Data on crystals that contain lead: volume per atom and band gap

The table below lists the volume per atom and band gap of 8 crystals that contain lead, calculated with TPSS in VASP.

<table>
<tr><th>crystal</th><th>structure</th><th>volume per atom (Å³)</th><th>band gap (eV)</th></tr>
<tr><td>GePb</td><td>zinc blende</td><td>33.12</td><td>0.0</td></tr>
<tr><td>CdPbTe2</td><td>R-3m</td><td>31.49</td><td>0.0</td></tr>
<tr><td>PbBi</td><td>WC type</td><td>30.96</td><td>0.0</td></tr>
<tr><td>AgPb3</td><td>Cu3Au type</td><td>27.21</td><td>0.0</td></tr>
<tr><td>Mg2Pb</td><td>antifluorite</td><td>27.14</td><td>0.0</td></tr>
<tr><td>CdPbS2</td><td>R-3m</td><td>23.45</td><td>1.0</td></tr>
<tr><td>Ca2SnPbO6</td><td>P4/mmm</td><td>14.25</td><td>0.0</td></tr>
<tr><td>CaZrTiPbO6</td><td>F-43m</td><td>13.04</td><td>2.6</td></tr>
</table>

In general, a larger band gap goes with a smaller volume per atom in this table, though not in every case. Compared with Ca2SnPbO6, CdPbS2 has the larger band gap (1.0 eV against 0.0 eV), but its volume per atom, 23.45 Å³, is larger than the 14.25 Å³ of Ca2SnPbO6.